# Band gaps in crystals that contain strontium

Here we compare band gaps for 12 crystals that contain strontium. The values come from calculations with PW91, run in PySCF. Before these calculations, the crystal structures had been relaxed with another method, PBEsol. Unlike the other values, the mean atomic mass is not computed. It is read off the formula.

<table>
<tr><th>crystal</th><th>mean atomic mass (u)</th><th>band gap (eV)</th></tr>
<tr><td>SrRuO3 (cubic perovskite)</td><td>47</td><td>0.00</td></tr>
<tr><td>Sr2ZrNbO6 (P4/mmm)</td><td>46</td><td>0.00</td></tr>
<tr><td>Sr2GaBiO6 (Fm-3m)</td><td>55</td><td>0.00</td></tr>
<tr><td>Sr2GaSbO6 (Fm-3m)</td><td>46</td><td>0.90</td></tr>
<tr><td>BaSrTi2O6 (P4mm)</td><td>42</td><td>1.80</td></tr>
<tr><td>SrTiO3 (cubic perovskite)</td><td>37</td><td>1.82</td></tr>
<tr><td>SrCaTi2O6 (P4mm)</td><td>32</td><td>1.83</td></tr>
<tr><td>SrTiO3 (Amm2)</td><td>37</td><td>1.88</td></tr>
<tr><td>SrTiO3 (R3m)</td><td>37</td><td>1.88</td></tr>
<tr><td>Sr2HfSnO6 (P4/mmm)</td><td>57</td><td>2.62</td></tr>
<tr><td>SrZrO3 (cubic perovskite)</td><td>45</td><td>3.33</td></tr>
<tr><td>Sr2TaGaO6 (Fm-3m)</td><td>52</td><td>4.03</td></tr>
</table>

Knowing the mean atomic mass of a crystal here does not help predict its band gap. Keep in mind that PW91 band gaps usually come out smaller than measured band gaps.